## A computational survey of maximum instantaneous d-shell moment, band gap and maximum lasting d-shell moment in crystals that contain barium

The maximum instantaneous d-shell moment, band gap and maximum lasting d-shell moment of 12 crystals that contain barium were determined by PBEsol+DMFT calculations in w2dynamics and are presented below. All calculations were performed on structures previously relaxed at the HSE06 level. The calculations assume a paramagnet at 600 K. The mean atomic mass is fixed by the chemical formula and therefore does not depend on the calculations.

| crystal | max. instantaneous moment of a d shell (μB) | mean atomic mass (u) | band gap (eV) | max. lasting moment of a d shell (μB) |
|---|---|---|---|---|
| Ba2CuP2O8 (C2/m) | 0.938 | 40.63 | 3.8 | 0.9 |
| BaMnF6 (Fm-3m) | 3.103 | 38.28 | 3.8 | 3.0 |
| BaY2NiO5 (Immm) | 1.892 | 50.43 | 2.5 | 1.8 |
| BaNbNO2 (P4mm) | 1.461 | 55.25 | 2.3 | 0.0 |
| BaCaInRuO6 (F-43m) | 2.675 | 48.93 | 1.4 | 2.4 |
| Ba2TlRuO6 (Fm-3m) | 2.706 | 67.61 | 1.3 | 2.4 |
| Ba2LaRuO6 (P-1) | 2.698 | 61.06 | 1.3 | 2.4 |
| Ba2LaRuO6 (R-3) | 2.700 | 61.06 | 1.2 | 2.4 |
| Ba2ScRuO6 (Fm-3m) | 2.636 | 51.67 | 1.1 | 2.3 |
| Ba2RuBO6 (Fm-3m) | 2.605 | 48.25 | 0.8 | 2.3 |
| BaCaRuBO6 (F-43m) | 2.560 | 38.53 | 0.8 | 2.2 |
| Ba2RuBiO6 (Fm-3m) | 2.775 | 68.07 | 0.6 | 2.5 |

The maximum lasting d-shell moment generally follows the maximum instantaneous d-shell moment, being larger in crystals whose maximum instantaneous d-shell moment is larger. This tendency is not without exceptions. Although BaNbNO2 has the larger maximum instantaneous d-shell moment (1.461 μB against 0.938 μB for Ba2CuP2O8), its maximum lasting d-shell moment of 0.0 μB is smaller than that of Ba2CuP2O8, 0.9 μB. The mean maximum lasting d-shell moment is 2.4 μB for the 8 crystals that contain ruthenium and 1.4 μB for all others. Among the crystals considered, BaMnF6 has the largest maximum lasting d-shell moment (3.0 μB), while BaNbNO2 has the smallest (0.0 μB).